### Crystals of the WC type, calculated lattice parameter c, elastic constant C44 and formation energy

The lattice parameter c, elastic constant C44 and formation energy of 18 crystals of the WC type were calculated with PBEsol in VASP 6.6.1 and are listed below.

| crystal | c (Å) | C44 (GPa) | formation energy (eV/atom) |
|---|---|---|---|
| LaY | 5.8074 | 16.16 | 0.05 |
| AlAg | 4.3753 | 34.07 | -0.08 |
| CuIr | 4.2737 | 62.17 | 0.14 |
| CuRh | 4.2606 | 55.07 | 0.11 |
| NiPd | 4.1735 | 53.21 | 0.10 |
| CoRh | 4.1347 | 104.15 | 0.07 |
| FeCo | 3.8667 | 119.19 | 0.08 |
| ZrTe | 3.8566 | 114.53 | -0.99 |
| AlNi | 3.7788 | 96.50 | -0.48 |
| MoSb | 3.5807 | 140.41 | 0.21 |
| WSi | 3.5035 | 210.18 | -0.14 |
| TaAs | 3.4602 | 195.29 | -0.60 |
| NbP | 3.3204 | 199.22 | -1.09 |
| WP | 3.1925 | 190.65 | -0.48 |
| NbC | 2.8584 | 46.28 | -0.21 |
| TiN | 2.6753 | 116.22 | -1.60 |
| VN | 2.6235 | 296.74 | -1.41 |
| CrC | 2.6023 | 315.56 | -0.14 |

Range of the elastic constant C44: from 16.16 GPa for LaY to 315.56 GPa for CrC. Crystals with a larger lattice parameter c mostly have a lower elastic constant C44. An exception: the lattice parameter c of FeCo is larger than that of NbC (3.8667 Å against 2.8584 Å), but its elastic constant C44 is higher (119.19 GPa against 46.28 GPa). Though TiN and VN differ little in lattice parameter c (2.6753 Å against 2.6235 Å), their elastic constants C44 differ clearly (116.22 GPa against 296.74 GPa).